Computed density of states near the Fermi level, net spin moment per atom and maximum atomic orbital moment for a set of crystals that contain nickel

For 9 crystals that contain nickel, the density of states near the Fermi level, net spin moment per atom and maximum atomic orbital moment were calculated with PBEsol+SOC, using VASP 6.6.1, and are listed below. The structures used here come from a prior relaxation with PBEsol. The mean atomic mass is taken from the formula, not calculated.

| crystal | DOS within 0.2 eV of the Fermi level (states/eV per atom) | net moment per atom (μB) | max. orbital moment of an atom (μB) | mean atomic mass (u) |
|---|---|---|---|---|
| MnNi (CsCl type) | 0.8 | 2.146 | 0.05 | 56.8 |
| Co2NiRh (Pmm2) | 1.0 | 1.183 | 0.08 | 69.9 |
| Co2NiPt (P4/mmm) | 1.1 | 1.127 | 0.09 | 92.9 |
| MnGaNiRh (Pmmm) | 0.4 | 1.107 | 0.02 | 71.6 |
| MnZnNiRh (Pmmm) | 0.5 | 1.044 | 0.02 | 70.5 |
| AlFeNiIr (Pmmm) | 0.9 | 0.860 | 0.09 | 83.4 |
| Nd2NiO4 (I4/mmm) | 1.6 | 0.744 | 2.08 | 58.7 |
| Co3Ni2IrRu2 (Pmmm) | 1.2 | 0.691 | 0.07 | 86.1 |
| Co2NiSn (P4/mmm) | 1.3 | 0.527 | 0.06 | 73.8 |

Across the table, the maximum atomic orbital moment mostly increases with the density of states near the Fermi level. Compared with AlFeNiIr, Co2NiSn has a higher density of states near the Fermi level (1.3 states/eV per atom against 0.9 states/eV per atom) but a maximum atomic orbital moment that is smaller (0.06 μB against 0.09 μB). This pair runs against the tendency.

Calculations of this kind do not show whether all of these crystals can be made. Some exist only on paper.